I ran PBEsol calculations in the unnamed plane-wave code for 6 zirconium-doped crystals that contain antimony and collected their change in volume per atom and distance to the site's neighbours in the table below.

| crystal | crystal structure | defect | change in volume (%) | mean distance to neighbours (Å) |
|---|---|---|---|---|
| ScPtSb | half-Heusler | Zr-doped, cell of 48 atoms | 0.2 | 2.710 |
| Lu4Sb3P | Pm-3m | Zr-doped, cell of 32 atoms | −0.9 | 2.897 |
| GaSb | zinc blende | Zr-doped, cell of 32 atoms | 1.7 | 2.792 |
| LaYCu2Sb4 | P4mm | Zr-doped, cell of 32 atoms | −2.3 | 3.202 |
| HfTi2Pt4Sb4 | I-42m | Zr-doped, cell of 44 atoms | 0.7 | 2.696 |
| InSb | zinc blende | Zr-doped, cell of 32 atoms | 0.5 | 2.811 |

Of all entries, Zr-doped LaYCu2Sb4 comes out with the largest distance to the site's neighbours (3.202 Å). The smallest distance to the site's neighbours is that of Zr-doped HfTi2Pt4Sb4, at 2.696 Å. As a rule in this table, a larger change in volume per atom goes together with a smaller distance to the site's neighbours. Zr-doped GaSb and Zr-doped ScPtSb go against this. Zr-doped GaSb has the larger change in volume per atom of the two, 1.7 % compared with 0.2 %, but its distance to the site's neighbours, 2.792 Å, is larger than the 2.710 Å of Zr-doped ScPtSb.